Crystals that contain aluminium: volumes per atom

This table covers 15 crystals that contain aluminium. Its columns give the volumes per atom, computed with PET-OMAD-S+D3(BJ) using UPET 0.3.1. The mean atomic mass is given by the composition. The calculations do not produce it.

\begin{tabular}{lrrr}
\hline
crystal & structure & volume per atom (Å³) & mean atomic mass (u) \\
\hline
AlGa5Sb6 & P3m1 & 27.6 & 92.2 \\
Al4Te2SeS & P3m1 & 25.3 & 59.3 \\
AlGaIn2As4 & P-42m & 24.6 & 78.3 \\
Al2SbP & R3m & 23.7 & 51.7 \\
Na2Al2Se3S & P3m1 & 23.4 & 46.1 \\
AlAs & wurtzite & 22.2 & 51.0 \\
Al5As2P3 & Imm2 & 20.8 & 37.8 \\
AlIn2N3 & P3m1 & 13.5 & 49.8 \\
AlIn2N3 & Cmc2\_1 & 13.3 & 49.8 \\
Y3Sc2Al6InN12 & P31m & 13.0 & 33.4 \\
InAlN2 & P-4m2 & 12.6 & 42.5 \\
Ga3AlN4 & P3m1 & 11.0 & 36.5 \\
Sc2AlGaInN5 & Cm & 10.4 & 37.1 \\
Sc3AlN4 & P4/mmm & 10.3 & 27.2 \\
TaVAl2O8 & I-4 & 9.3 & 34.5 \\
\hline
\end{tabular}

AlGa5Sb6 has the largest volume per atom here, 27.6 Å³. TaVAl2O8 has the smallest, 9.3 Å³. Now compare the volume per atom with the mean atomic mass. Crystals whose volume per atom is larger mostly have a higher mean atomic mass too. This is a tendency, not a strict rule. Y3Sc2Al6InN12 and Sc2AlGaInN5 break the pattern. The volume per atom of Y3Sc2Al6InN12 is larger: 13.0 Å³ against 10.4 Å³. But its mean atomic mass is lower: 33.4 u against 37.1 u.